For 12 crystals that contain caesium, the table gives the longitudinal speed of sound, effective hole mass, band gap and volume per atom as obtained from PBE calculations carried out with VASP 6.6.1.

```
crystal	longitudinal speed of sound (km/s)	hole mass (mₑ)	band gap (eV)	volume per atom (Å³)
CsPbBr3 (cubic perovskite)	2.571	0.176	1.757	42.899
CsPbCl3 (cubic perovskite)	2.969	0.219	2.177	37.352
Cs2AgSbBr6 (Fm-3m)	2.669	0.382	0.879	36.715
CsGeI2Cl (Pmmm)	2.681	0.407	1.831	39.189
Cs2AgAsCl6 (Fm-3m)	3.184	0.447	1.291	29.460
CsPbI2Cl (Pmmm)	2.109	0.539	2.399	45.728
CsAlSO (Imma)	5.015	0.888	2.996	24.595
CsI (CsCl type)	2.013	1.049	3.669	50.919
Cs4IBr3 (Im-3m)	2.180	1.074	3.981	44.775
CsTlI2 (P-3m1)	1.875	1.308	2.873	52.492
Cs3KBr4 (Im-3m)	2.381	1.778	3.916	40.434
CsTlCl2 (P-3m1)	2.306	2.109	3.542	39.217
```

The longitudinal speed of sound ranges from 1.875 km/s for CsTlI2 to 5.015 km/s for CsAlSO. If the crystals are compared in pairs, the one with the larger volume per atom mostly has the lower longitudinal speed of sound. An exception is found in CsPbBr3 and CsTlCl2, where the crystal with the larger volume per atom, CsPbBr3 (42.899 Å³ against 39.217 Å³), has the higher longitudinal speed of sound, 2.571 km/s against 2.306 km/s. Taking the 5 crystals that contain iodine as one group and the rest as another, the mean longitudinal speed of sound comes to 2.172 km/s and 3.014 km/s. PBE usually gives volumes slightly larger than measured ones, and so densities that are slightly too low. Whether each of these crystals can be made is a question these calculations do not answer, and some of them exist only on paper.